**Table of effective hole mass and minimum direct gap for crystals of four elements**

This report covers 7 crystals of four elements. Their effective hole mass and minimum direct gap were obtained from r2SCAN+rVV10 calculations carried out with the unnamed plane-wave code. We did not relax the structures with the same method. They had been relaxed with r2SCAN before these calculations. The mean atomic mass is not a calculated property here. It is taken straight from the composition given by the formula.

| crystal | structure | hole mass (mₑ) | mean atomic mass (u) | minimum direct gap (eV) |
|---|---|---|---|---|
| TaVMoO8 | Cm | 2.285 | 41.44 | 1.858 |
| LaMnPO | P4/nmm | 0.654 | 60.21 | 1.208 |
| KLaHf2O6 | Amm2 | 1.396 | 63.10 | 4.266 |
| LaMnAsO | P4/nmm | 0.473 | 71.19 | 1.238 |
| Zn2Cd2HgS5 | R3m | 0.394 | 71.65 | 1.007 |
| Zn2CdTe2Se | Cm | 0.237 | 96.22 | 1.190 |
| MgSn2Pb3Te6 | C2/m | 0.126 | 137.41 | 0.793 |

A larger effective hole mass is usually found in the crystals with a larger minimum direct gap, although not in every case. The tendency does not hold for KLaHf2O6 and TaVMoO8. The minimum direct gap of KLaHf2O6 is larger, 4.266 eV compared with 1.858 eV, but its effective hole mass, 1.396 mₑ, is smaller than that of TaVMoO8, 2.285 mₑ. Sorted from the largest minimum direct gap to the smallest minimum direct gap, the list starts with KLaHf2O6 at 4.266 eV and ends with MgSn2Pb3Te6 at 0.793 eV.